**The elastic constant C11, elastic constant C44 and band gap of crystals of space group Fm-3m**

Calculations with CP2K at the PBE level furnish the elastic constant C11, elastic constant C44 and band gap of the 6 crystals of space group Fm-3m collected in the following table. Band gaps calculated with PBE are usually smaller than measured ones.

<table>
<tr><th>crystal</th><th>C11 (GPa)</th><th>C44 (GPa)</th><th>band gap (eV)</th></tr>
<tr><td>Cs2TeI6</td><td>11.33</td><td>4.80</td><td>1.22</td></tr>
<tr><td>Cs2HfI6</td><td>11.63</td><td>5.26</td><td>2.19</td></tr>
<tr><td>Mg7Nb</td><td>66.36</td><td>45.00</td><td>0.00</td></tr>
<tr><td>Sr6SnPbO2</td><td>81.48</td><td>37.43</td><td>0.00</td></tr>
<tr><td>Sr6BiPN2</td><td>102.20</td><td>36.64</td><td>0.32</td></tr>
<tr><td>K2NbBiO6</td><td>259.69</td><td>68.06</td><td>0.00</td></tr>
</table>

The band gap and the elastic constant C44 broadly move in opposite directions: where the one is larger, the other is usually lower. Compare Cs2HfI6 with Cs2TeI6: the band gap is larger for Cs2HfI6 (2.19 eV, against 1.22 eV), whereas the elastic constant C44 is higher (5.26 GPa, against 4.80 GPa).